The table below lists the minimum optical phonon frequency, effective hole mass and minimum direct gap of 12 crystals that contain chlorine, calculated with LDA in VASP 6.6.1.

| crystal | structure | min. optical phonon at Γ (cm⁻¹) | hole mass (mₑ) | minimum direct gap (eV) |
|---|---|---|---|---|
| Li3ICl2 | I4/mmm | -98.9 | 0.568 | 4.6 |
| LiCdCl3 | cubic perovskite | -190.7 | 0.503 | 2.7 |
| Cs2Pb2Br3Cl3 | Cm | -27.7 | 0.190 | 1.5 |
| NaCdCl3 | cubic perovskite | -95.6 | 0.505 | 2.7 |
| CaCl2 | fluorite | 176.4 | 0.838 | 4.5 |
| CsCdCl3 | cubic perovskite | 48.7 | 0.525 | 2.3 |
| TiAsCl | P3m1 | 157.0 | 1.373 | 0.8 |
| CaLi6Cl8 | Fm-3m | 102.0 | 1.057 | 6.0 |
| BaBiClO2 | Cmcm | 79.1 | 2.507 | 3.3 |
| Rb3ICl2 | P-6m2 | 46.1 | 1.196 | 3.2 |
| BaCaCl2F2 | P4mm | 104.9 | 1.361 | 4.8 |
| Na3ICl2 | P-6m2 | 59.4 | 0.594 | 2.3 |

CaCl2 has the highest minimum optical phonon frequency in the table, 176.4 cm⁻¹, and LiCdCl3 the lowest, -190.7 cm⁻¹. Crystals with a larger effective hole mass mostly have a higher minimum optical phonon frequency as well. This does not hold for BaBiClO2 and CaCl2. Although BaBiClO2 has a larger effective hole mass, 2.507 mₑ against 0.838 mₑ, its minimum optical phonon frequency of 79.1 cm⁻¹ is lower than the 176.4 cm⁻¹ of CaCl2. A further case is Li3ICl2 compared with Cs2Pb2Br3Cl3. Their effective hole mass values are 0.568 mₑ and 0.190 mₑ, so the larger effective hole mass belongs to Li3ICl2, while their minimum optical phonon frequency values are -98.9 cm⁻¹ and -27.7 cm⁻¹, which means the minimum optical phonon frequency of Li3ICl2 is lower. In the phonon table, a negative frequency stands for an imaginary one. It means the structure is not stable in this form. Whether every one of these crystals can be made is not something these calculations can tell us, and a few exist only on paper.